## Calculated band gap and effective electron mass of crystals of space group P-43m

For 9 crystals of space group P-43m, we collect here the band gap and effective electron mass as calculated with r2SCAN using VASP 6.6.1. Before these calculations, all structures were relaxed with PBE. Unlike the other columns, the mean atomic mass comes from the formula alone rather than from the calculations.

| crystal | band gap (eV) | mean atomic mass (u) | electron mass (mₑ) |
|---|---|---|---|
| TaNbTl6Se8 | 2.402 | 133.24 | 1.20 |
| SrLi3AlTe4 | 1.939 | 71.76 | 0.33 |
| AlIn3P4 | 1.543 | 61.92 | 0.12 |
| GaAl3As4 | 1.375 | 56.29 | 0.15 |
| Al4SbAs3 | 1.115 | 56.81 | 0.18 |
| Al4P3N | 0.912 | 26.86 | 0.26 |
| AlIn3N4 | 0.753 | 53.43 | 0.10 |
| Zn3CdO4 | 0.687 | 46.57 | 0.12 |
| AlIn3As4 | 0.468 | 83.89 | 0.03 |

There is a general trend for the effective electron mass to be larger where the band gap is larger. AlIn3P4 does not fit this tendency: its band gap is larger than that of Al4P3N (1.543 eV against 0.912 eV), yet its effective electron mass is smaller (0.12 mₑ against 0.26 mₑ).